Computed formation energy and elastic constant C44 across crystals of space group P3m1 that contain phosphorus

We report the formation energy and elastic constant C44 of 10 crystals of space group P3m1 that contain phosphorus. The values were obtained from PBEsol calculations in VASP 6.6.1.

| crystal | formation energy (eV/atom) | C44 (GPa) |
|---|---|---|
| Al2InPN2 | −0.4761 | 48.0 |
| GaInBP3 | −0.0221 | 44.2 |
| Ga5InP6 | −0.3436 | 38.4 |
| Ga4Sb2AsP | −0.1680 | 28.6 |
| In6AsP5 | −0.1971 | 27.5 |
| CaCd2SbP | −0.4833 | 23.9 |
| ZnSnAsP | −0.1251 | 21.5 |
| SrCd2SbP | −0.5188 | 21.4 |
| In3Sb2P | −0.0693 | 20.0 |
| RbAu3PBr | −0.2888 | 9.3 |

In this table, the elastic constant C44 and the formation energy show no clear relation. Of all crystals listed, Al2InPN2 has the highest elastic constant C44 (48.0 GPa), while RbAu3PBr has the lowest elastic constant C44 (9.3 GPa). ZnSnAsP and SrCd2SbP match closely in elastic constant C44 (21.5 GPa, 21.4 GPa) but not in formation energy (−0.1251 eV/atom, −0.5188 eV/atom).

These calculations do not establish that every crystal considered here can be made. Some are known only on paper.